# Table of work function and density of states near the Fermi level, films with (100) faces

Listed: work function and density of states near the Fermi level of 10 films with (100) faces. All values were calculated with PW91 in PySCF. Relaxation of the structures had been done with PBEsol in advance.

| crystal | crystal structure | film | work function (eV) | DOS within 0.2 eV of the Fermi level (states/eV per atom) |
|---|---|---|---|---|
| WMoSi2As2(100) | – | 8 Å, As at the surface | 4.67 | 0.698 |
| Ta2Si(100) | I4/mcm | 9.2 Å | 3.92 | 0.857 |
| Al2WMoSi2(100) | – | 8 Å, Al at the surface | 3.20 | 0.746 |
| AuRuGe2(100) | Pmn2_1 | 3.7 Å | 4.46 | 0.823 |
| SnP(100) | I4mm | 5.7 Å | 4.80 | 0.673 |
| Pt2SiGe(100) | – | 7 Å, Ge at the surface | 4.93 | 0.261 |
| WP2(100) | Cmc2_1 | 9.5 Å | 4.89 | 0.583 |
| Ta2Pt6Si3Ge(100) | – | 7 Å, Ta at the surface | 4.80 | 0.427 |
| WMoSi2Ge2(100) | – | 8 Å, Ge at the surface | 4.29 | 0.570 |
| WMoSi4(100) | – | 8 Å, Si at the surface | 4.57 | 0.516 |

The density of states near the Fermi level and the work function tend to move in opposite directions. An exception is WMoSi2As2(100): its density of states near the Fermi level is higher than that of WMoSi2Ge2(100) (0.698 states/eV per atom against 0.570 states/eV per atom), yet its work function is larger (4.67 eV against 4.29 eV). The largest work function in the table is found for Pt2SiGe(100) (4.93 eV), the smallest for Al2WMoSi2(100) (3.20 eV).